The table below lists 9 films with (110) faces with their minimum direct gap and mean nearest-neighbour distance, all calculated with PBEsol in GPAW.

| crystal | crystal structure | film | minimum direct gap (eV) | mean nearest-neighbour distance (Å) |
|---|---|---|---|---|
| NaC(110) | I4_1/acd | 7.1 Å | 3.341 | 1.89 |
| CdSe(110) | zinc blende | 10.8 Å | 1.208 | 2.59 |
| InP(110) | zinc blende | 4.2 Å | 1.850 | 2.48 |
| MgZnSe2(110) | I-42d | 6.2 Å | 2.326 | 2.42 |
| SrTe(110) | rock salt | 11.7 Å | 1.355 | 3.24 |
| GeO2(110) | I-42d | 7.2 Å | 2.208 | 1.73 |
| AlP(110) | zinc blende | 11.6 Å | 1.605 | 2.35 |
| CsKSe(110) | half-Heusler | 5.7 Å | 1.815 | 3.26 |
| Y2Si2O7(110) | C2/m | 16.1 Å | 4.292 | 1.75 |

The extremes of the mean nearest-neighbour distance are CsKSe(110) at 3.26 Å and GeO2(110) at 1.73 Å. There is a tendency for the mean nearest-neighbour distance to be smaller where the minimum direct gap is larger. The trend breaks for NaC(110) and GeO2(110). Although NaC(110) has the larger minimum direct gap of the two (3.341 eV and 2.208 eV), its mean nearest-neighbour distance is larger, at 1.89 Å against 1.73 Å.